## Table of ionisation energy and minimum direct gap for films with (110) faces

For 11 films with (110) faces, the ionisation energy and minimum direct gap were calculated at the LDA level using SIESTA 5.4.2. The results are collected in the following table. The geometries used here come from an earlier relaxation with PBEsol.

```
crystal      crystal structure                    film  ionisation energy (eV)  minimum direct gap (eV)
MgF2(110)               rutile                  13.1 Å                     9.1                      5.7
SiO2(110)               rutile                   5.9 Å                     8.4                      4.0
HfSiO4(110)           I4_1/amd                   4.6 Å                     8.1                      3.9
ZrHfO4(110)             I4_1/a                   7.1 Å                     6.1                      3.5
Mg3HF5(110)                  –  10 Å, H at the surface                     5.9                      4.7
InP(110)           zinc blende                   8.4 Å                     5.3                      1.4
In2AsP(110)              I-42d                   6.3 Å                     5.1                      0.8
AgI(110)             rock salt                   6.3 Å                     5.1                      0.4
Na2PS3(110)               C2/m                  16.7 Å                     4.8                      3.0
AlN(110)             rock salt                  11.5 Å                     4.8                      1.3
GaAlN2(110)             P4/mmm                  10.3 Å                     4.7                      1.2
```

At one end of the minimum direct gap range stands MgF2(110) with 5.7 eV. At the other end stands AgI(110) with 0.4 eV. The ionisation energy and the minimum direct gap tend to rise together: where the ionisation energy is higher, the minimum direct gap is usually larger too.

The trend does not hold for every pair. HfSiO4(110) has the higher ionisation energy (8.1 eV against 5.9 eV), yet its minimum direct gap is smaller than that of Mg3HF5(110) (3.9 eV against 4.7 eV). A further exception is In2AsP(110). Its ionisation energy is higher than that of Na2PS3(110) (5.1 eV against 4.8 eV), yet its minimum direct gap is smaller (0.8 eV against 3.0 eV).